The following table gives the maximum gap near the Fermi level and maximum atomic spin moment for 7 point defects in crystals that contain potassium. These values come from mBJ calculations carried out in VASP. Structural relaxation had been carried out with r2SCAN before the present calculations.

```
crystal   crystal structure                            defect  max. gap near the Fermi level (eV)  max. spin moment of an atom (μB)
KH                rock salt  K interstitial, cell of 33 atoms                               5.334                              0.03
KVH3       cubic perovskite        Mo-doped, cell of 40 atoms                               2.055                              2.63
KNaMg2F6             P4/mmm                           16.7% O                               6.779                              0.90
KMgF3      cubic perovskite       K vacancy, cell of 39 atoms                              10.909                              0.05
KCrO2                  C2/m  H interstitial, cell of 33 atoms                               1.587                              2.73
KNa3I4                Pm-3m        Te-doped, cell of 32 atoms                               4.379                              0.47
KCl               rock salt       K vacancy, cell of 31 atoms                               8.076                              0.14
```

The largest maximum gap near the Fermi level in the set belongs to the K vacancy in KMgF3, at 10.909 eV, while the H interstitial in KCrO2 has the smallest maximum gap near the Fermi level, at 1.587 eV. Crystals with a larger maximum atomic spin moment tend to have a smaller maximum gap near the Fermi level. The trend does not hold for the K vacancy in KCl and the K interstitial in KH. Although the maximum atomic spin moment of the K vacancy in KCl is larger (0.14 μB compared with 0.03 μB), its maximum gap near the Fermi level is larger, at 8.076 eV against 5.334 eV.